Each of the 11 point defects in crystals that contain tin in this table has its density of states near the Fermi level and maximum shift of a host atom from an r2SCAN+D3(BJ) calculation run in VASP 6.6.1.

| crystal | crystal structure | defect | DOS within 0.4 eV of the Fermi level (states/eV per atom) | max. shift of a host atom (Å) |
|---|---|---|---|---|
| NbSnSe4 | P-3m1 | Sn vacancy, cell of 23 atoms | 0.67 | 0.03 |
| TaSnS4 | P-3m1 | Sn vacancy, cell of 23 atoms | 0.63 | 0.02 |
| PtSnSe3S | P3m1 | Sn vacancy, cell of 23 atoms | 0.52 | 0.16 |
| Sn2TeSe2S | Pm | S vacancy, cell of 23 atoms | 0.28 | 0.28 |
| TaSnSe4 | P-3m1 | F interstitial, cell of 25 atoms | 0.28 | 0.47 |
| ZrTaSnSe6 | P3m1 | Se interstitial, cell of 37 atoms | 0.26 | 1.18 |
| PtSnSe4 | P-3m1 | Sn-on-Se antisite (next to 3 Sn), cell of 24 atoms | 0.21 | 0.07 |
| NbSnS4 | P3m1 | Nb vacancy, cell of 23 atoms | 0.18 | 0.51 |
| TiSn2Se6 | C2/m | Sn vacancy, cell of 26 atoms | 0.17 | 1.23 |
| CdSn5O6 | Pmm2 | Sn vacancy (site 3 of 3), cell of 23 atoms | 0.14 | 0.26 |
| Pt2SnSe6 | P-3m1 | O interstitial, cell of 37 atoms | 0.10 | 0.57 |

The Sn vacancy in TaSnS4 has the smallest maximum shift of a host atom in the set, 0.02 Å, while that of the Sn vacancy in TiSn2Se6 is the largest, at 1.23 Å. Crystals with a larger maximum shift of a host atom tend to have a lower density of states near the Fermi level. One pair that goes against it is the Se interstitial in ZrTaSnSe6 and the Sn vacancy in CdSn5O6. Although the Se interstitial in ZrTaSnSe6 has the larger maximum shift of a host atom, 1.18 Å compared with 0.26 Å, its density of states near the Fermi level of 0.26 states/eV per atom is higher than the 0.14 states/eV per atom of the Sn vacancy in CdSn5O6. The S vacancy in Sn2TeSe2S and the Sn-on-Se antisite in PtSnSe4 break the pattern as well. At 0.28 Å, the S vacancy in Sn2TeSe2S has the larger maximum shift of a host atom of the two, compared with 0.07 Å for the Sn-on-Se antisite in PtSnSe4, and its density of states near the Fermi level is nevertheless higher, at 0.28 states/eV per atom against 0.21 states/eV per atom.